### A look at change in volume per atom and distance to the site's neighbours in point defects in crystals that contain germanium

None of the numbers below were measured. The change in volume per atom and distance to the site's neighbours of these 11 point defects in crystals that contain germanium were calculated with PBE in the unnamed code.

| crystal | crystal structure | defect | change in volume (%) | mean distance to neighbours (Å) |
|---|---|---|---|---|
| Ge3C | C2/m | 3.33% Sb | 1.77 | 2.237 |
| Si6GeSn | P-42m | B-doped, cell of 32 atoms | -3.37 | 2.089 |
| MoSiGe | Pmn2_1 | 25% Al | -0.12 | 2.749 |
| ZnGeN2 | R3m | 14.3% Ag | 1.77 | 2.192 |
| GePb3C2 | P3m1 | 5.56% B | -0.17 | 2.395 |
| Ge7Sn | Amm2 | Tl-doped, cell of 32 atoms | 0.31 | 2.643 |
| Si5GeN8 | I-4 | Bi-doped, cell of 56 atoms | 3.06 | 2.186 |
| MgGeP2 | Pna2_1 | Ga-doped, cell of 32 atoms | 0.07 | 2.376 |
| Ge3SnC4 | Pm | Ga-doped, cell of 32 atoms | 0.19 | 2.061 |
| CaSiGe | R3m | As-doped, cell of 36 atoms | 0.15 | 2.583 |
| Si2Ge2Sn | R3m | P-doped, cell of 30 atoms | 0.26 | 2.559 |

Knowing the change in volume per atom of a crystal here tells you little about its distance to the site's neighbours. Of all the crystals here, MoSiGe with 25% Al has the largest distance to the site's neighbours (2.749 Å) and Ga-doped Ge3SnC4 the smallest (2.061 Å).